Computed values for crystals that contain selenium: volume per atom, bulk modulus, Young's modulus and transverse speed of sound

Calculations with MACE-MPA-0, performed in MACE, provide the volume per atom, bulk modulus, Young's modulus and transverse speed of sound of 13 crystals that contain selenium, which are shown in the table.

| crystal | volume per atom (Å³) | bulk modulus (GPa) | Young's modulus (GPa) | transverse speed of sound (km/s) |
|---|---|---|---|---|
| CaTiSeO2 (P4/mmm) | 15.96 | 101 | 142.83 | 3.70 |
| BeSe (zinc blende) | 17.77 | 86 | 118.93 | 3.38 |
| Zn3Be3TeSe5 (Cm) | 21.53 | 63 | 80.28 | 2.55 |
| Ge4Se3S (Pm-3m) | 22.14 | 63 | 85.68 | 2.53 |
| Ga3CuAs2Se2 (P-4m2) | 23.26 | 60 | 73.93 | 2.35 |
| Mg3B2Se6 (Pnnm) | 22.03 | 46 | 55.02 | 2.33 |
| Ca4As2Se (P-6m2) | 36.57 | 36 | 33.38 | 2.22 |
| AlGaSe3 (Cc) | 25.90 | 32 | 50.94 | 2.20 |
| Zn2TeSe (R3m) | 26.69 | 49 | 57.53 | 2.05 |
| ZnCd3SeS3 (Amm2) | 25.59 | 51 | 45.36 | 1.89 |
| Mg2ZnCd3Te2Se4 (Cm) | 30.11 | 41 | 42.60 | 1.85 |
| Zn4Hg4Se3S5 (Cm) | 24.77 | 53 | 51.71 | 1.78 |
| NaGa2AgSe4 (I-4) | 26.69 | 38 | 30.57 | 1.57 |

In this set, Ca4As2Se stands at the top in volume per atom, with 36.57 Å³, and CaTiSeO2 at the bottom, with 15.96 Å³. In general, the volume per atom is smaller where the Young's modulus is higher, with some exceptions. Not every pair follows this rule. With 57.53 GPa against 45.36 GPa, Zn2TeSe has a higher Young's modulus than ZnCd3SeS3, but its volume per atom is larger: 26.69 Å³ compared with 25.59 Å³. Another case that runs against the tendency involves Ga3CuAs2Se2 and Mg3B2Se6. The Young's modulus is higher for Ga3CuAs2Se2, at 73.93 GPa, than for Mg3B2Se6, at 55.02 GPa, whereas the volume per atom is larger for Ga3CuAs2Se2 (23.26 Å³) than for Mg3B2Se6 (22.03 Å³).